The table below lists the surface energy and mean nearest-neighbour distance of 7 films that contain carbon, all calculated with r2SCAN+SOC in the unnamed plane-wave code.

```
crystal        crystal structure    film  surface energy (J/m²)  mean nearest-neighbour distance (Å)
HfTa2C3(001)              I4/mmm   6.7 Å                    1.8                               2.1869
Hf2TiCN2(001)             I4/mmm  20.6 Å                    1.2                               2.1892
TaVC2(110)                P4/mmm   8.6 Å                    1.5                               2.0659
ZrHfC2(110)               P4/mmm   9.4 Å                    1.8                               2.2801
HfC(001)               rock salt  11.6 Å                    1.9                               2.2737
Si6GeC(11-20)                R3m   9.2 Å                    1.4                               2.1685
Ta4NbC4(001)                I4/m   6.7 Å                    1.9                               2.1353
```

If we sort by mean nearest-neighbour distance, ZrHfC2(110) comes out on top with 2.2801 Å and TaVC2(110) ends up last with 2.0659 Å. Plotting surface energy against mean nearest-neighbour distance for this table would show a scatter without a clear trend. Look at HfTa2C3(001) next to Hf2TiCN2(001): a mean nearest-neighbour distance of 2.1869 Å against 2.1892 Å is hardly a difference, but a surface energy of 1.8 J/m² against 1.2 J/m² clearly is.